# Calculated band gaps across crystals that contain caesium

For 12 crystals that contain caesium, we calculate the band gaps with PBEsol+SOC, running the calculations in GPAW, and collect the results in the table below. Before these calculations, PBEsol relaxes the crystal structures. Unlike the other columns, the mean atomic mass needs no calculation beyond the formula itself.

```
crystal      structure  mean atomic mass (u)  band gap (eV)
CsKIBr            P4mm                 94.70           3.66
CsKMgS2          P-4m2                 52.09           1.98
Cs2PdC2          P-3m1                 79.25           1.53
CsKMgSe2         P-4m2                 70.85           1.42
Cs2PdCl6         Fm-3m                 64.99           1.38
CsRbPdCl6        F-43m                 59.72           1.29
Cs2PtS2           Immm                105.00           1.12
CsKMgTe2         P-4m2                 90.30           1.07
Cs2SnI4Cl2      I4/mmm                107.00           0.36
Cs2SnI4BrCl       I4mm                111.94           0.25
Cs2SnI4Br2      I4/mmm                116.88           0.17
Cs2YAsSe         P-6m2                101.72           0.00
```

The band gap ranges from 0.00 eV for Cs2YAsSe up to 3.66 eV for CsKIBr. Crystals with a higher mean atomic mass mostly have a smaller band gap.

The trend does not hold for CsKIBr and CsRbPdCl6. The mean atomic mass of CsKIBr (94.70 u) exceeds that of CsRbPdCl6 (59.72 u), while the band gap of CsKIBr (3.66 eV) is larger than the 1.29 eV of CsRbPdCl6. The series CsKMgS2 1.98 eV, CsKMgSe2 1.42 eV, CsKMgTe2 1.07 eV changes a single element down its group, and the band gap decreases throughout.

Some of these crystals exist only on paper, and calculations of this kind do not reveal which of them can be made.